### Density of states near the Fermi level, degree of spin polarisation near the Fermi level and maximum atomic spin moment across crystals of space group R3m

For 9 crystals of space group R3m I calculated the density of states near the Fermi level, degree of spin polarisation near the Fermi level and maximum atomic spin moment with WC, using FLEUR MaX-R8.1, and collected the results in the table below. Before these calculations, the structures had been relaxed with a different method, PBEsol.

```
crystal	DOS within 0.2 eV of the Fermi level (states/eV per atom)	degree of spin polarisation (%)	max. spin moment of an atom (μB)
GdYPt2Pb2	1.10	10	7.017
Li4In2CoAg	0.55	23	0.502
KTiSe2	0.48	39	0.689
FeNi2Pd	1.19	67	2.715
Mn2NiCuSb2	0.39	4	3.771
CoNi2Pd	1.26	71	1.815
NiCu3Pt	0.76	42	0.423
Mn2NiAuSb2	0.29	23	3.904
Co2NiCu	0.87	59	1.645
```

Of all the entries, Mn2NiAuSb2 has the lowest density of states near the Fermi level (0.29 states/eV per atom), while CoNi2Pd has the highest (1.26 states/eV per atom). On the whole, degree of spin polarisation near the Fermi level and density of states near the Fermi level rise together here. Where the degree of spin polarisation near the Fermi level is higher, the density of states near the Fermi level is usually higher as well. Compare KTiSe2 with GdYPt2Pb2. Although KTiSe2 has the higher degree of spin polarisation near the Fermi level, 39 % against 10 %, its density of states near the Fermi level of 0.48 states/eV per atom is lower than that of GdYPt2Pb2, 1.10 states/eV per atom. Keep in mind that calculations like these do not tell you whether all of these crystals can be made. Some of them exist only on paper.